Crystals of space group C2: volume per atom and transverse speed of sound

This table gives volume per atom and transverse speed of sound for 14 crystals of space group C2. They were computed in UPET 0.3.1 at the PET-OMat-S level.

| crystal | volume per atom (Å³) | transverse speed of sound (km/s) |
|---|---|---|
| Li8V2SbAsO12 | 9.38 | 3.48 |
| VCo3NiMo | 11.76 | 3.07 |
| Ta3Nb3C2N4 | 11.85 | 3.86 |
| Na2HfWO6 | 14.16 | 2.21 |
| Ti3NbSi4Ge4 | 15.28 | 4.05 |
| ZrTiSi3Ge | 16.00 | 4.11 |
| HfTiSi2Ge2 | 16.19 | 3.40 |
| Ga2Cu2Se3S | 21.68 | 2.39 |
| In2Cu2SeS3 | 22.57 | 2.21 |
| In2Cu2TeS3 | 23.82 | 2.13 |
| Al3Ga3In2As8 | 25.10 | 2.70 |
| Cd2Cu3AgSn2Se8 | 26.17 | 1.78 |
| In2Cu2Te3S | 28.54 | 1.87 |
| Cd2Cu3AgI8 | 35.62 | 1.21 |

Where the transverse speed of sound is higher, the volume per atom is mostly smaller. The tendency does not hold for ZrTiSi3Ge and VCo3NiMo. Although the transverse speed of sound of ZrTiSi3Ge, 4.11 km/s, is higher than that of VCo3NiMo, 3.07 km/s, its volume per atom of 16.00 Å³ is larger than the 11.76 Å³ of VCo3NiMo. HfTiSi2Ge2 and Na2HfWO6 also break the tendency: HfTiSi2Ge2 has the higher transverse speed of sound (3.40 km/s against 2.21 km/s), yet its volume per atom is larger (16.19 Å³ against 14.16 Å³). The volume per atom is largest for Cd2Cu3AgI8 (35.62 Å³) and smallest for Li8V2SbAsO12 (9.38 Å³). Of the crystals, 6 contain copper. Their mean volume per atom is 26.40 Å³, compared with 14.96 Å³ for the remainder.